Here are 10 crystals that contain magnesium. We calculated their band gap, mean nearest-neighbour distance and elastic constant C33 with WC, using SIESTA.

```
crystal,band gap (eV),mean nearest-neighbour distance (Å),C33 (GPa)
MgZnO2 (P-4m2),1.95,1.981,142.82
Mg2TeSe (R3m),1.74,2.648,65.53
MgSnN2 (R-3m),1.62,2.250,321.81
MgCdO2 (P-4m2),1.00,2.051,124.11
MgTe (NiAs type),0.87,2.981,98.20
Mg3Sn2As2O2 (I4/mmm),0.00,2.463,84.22
Mg3Pb2As2O2 (I4/mmm),0.00,2.480,82.26
MgGeN2 (R3m),0.00,1.894,289.63
MgPbN2 (R-3m),0.00,2.324,259.77
MgZr (CsCl type),0.00,3.024,89.92
```

Now compare the mean nearest-neighbour distance with the elastic constant C33. A larger mean nearest-neighbour distance mostly comes with a lower elastic constant C33. But look at MgSnN2 and MgZnO2. MgSnN2 has the larger mean nearest-neighbour distance, 2.250 Å against 1.981 Å. Yet its elastic constant C33 is higher: 321.81 GPa against 142.82 GPa. The elastic constant C33 runs from 65.53 GPa for Mg2TeSe up to 321.81 GPa for MgSnN2. WC band gaps are usually smaller than measured. So read these numbers with that in mind.